# Crystals that contain titanium and their calculated formation energy, density of states near the Fermi level and volume per atom

In the table below are the formation energy, density of states near the Fermi level and volume per atom of 7 crystals that contain titanium. These values were not taken from elsewhere but calculated by us with PBE in VASP.

```
crystal	formation energy (eV/atom)	DOS within 0.2 eV of the Fermi level (states/eV per atom)	volume per atom (Å³)
ZrTiSi4 (Amm2)	-0.604	0.2	15.59
TiTa3Ru4 (Cmmm)	-0.422	0.9	15.62
TiCu2Ag (I-4m2)	0.061	0.9	14.63
TiNiGe (P4/nmm)	-0.628	0.5	14.25
TiNbCrN3 (Imm2)	-1.055	0.5	9.78
Zr2TiNbSi4 (Pmmm)	-0.482	0.5	16.67
ScTiN2 (Pmmn)	-1.824	0.3	10.46
```

The largest volume per atom in the table belongs to Zr2TiNbSi4 (16.67 Å³), and the smallest to TiNbCrN3 (9.78 Å³). On the whole, crystals with a higher formation energy also tend to have a larger volume per atom, although the trend is not without exceptions. Against this trend, TiCu2Ag combines a higher formation energy than Zr2TiNbSi4 (0.061 eV/atom versus −0.482 eV/atom) with a volume per atom that is smaller (14.63 Å³ versus 16.67 Å³).